The formation energy, mean nearest-neighbour distance and density of 12 crystals of space group I-4 were calculated with HSE06, using VASP 6.6.1, and are collected in the table. Unlike the other quantities, the mean atomic mass is obtained from the formula rather than from the calculations.

```
crystal      mean atomic mass (u)  formation energy (eV/atom)  mean nearest-neighbour distance (Å)  density (g/cm³)
SnSiO4                       35.1                     -2.1658                                1.672            3.163
AlCd2CuSe4                   78.9                     -0.7818                                2.474            5.195
Cd4TeSeS2                    90.0                     -0.6915                                2.606            5.227
AlCdCuHgSe4                  89.9                     -0.6709                                2.475            5.916
ZnCu2GeSe4                   72.6                     -0.5016                                2.410            5.455
CdCu2GeSe4                   78.5                     -0.4606                                2.438            5.550
Be2SiGeP4                    30.3                     -0.3938                                2.193            2.978
InTlAg2S4                    82.9                     -0.3757                                2.510            5.450
Ga4SiGeSe2                   67.2                     -0.3285                                2.442            4.715
ZnAg2SiTe4                  102.5                     -0.2947                                2.615            5.659
SiSnPb2P4                    85.6                      0.0736                                2.450            5.734
InB4Sb4P                     67.6                      0.2935                                2.192            5.965
```

Across the table, mean nearest-neighbour distance and mean atomic mass tend to increase together: crystals with a larger mean nearest-neighbour distance mostly have a higher mean atomic mass. Ga4SiGeSe2 and ZnCu2GeSe4 run counter to this trend. The mean nearest-neighbour distance is 2.442 Å for Ga4SiGeSe2 and 2.410 Å for ZnCu2GeSe4, whereas the mean atomic mass is 67.2 u and 72.6 u, so that the mean atomic mass of Ga4SiGeSe2 is lower despite its larger mean nearest-neighbour distance. Be2SiGeP4 and InB4Sb4P have nearly the same mean nearest-neighbour distance (2.193 Å and 2.192 Å), but their mean atomic mass differs clearly: 30.3 u against 67.6 u.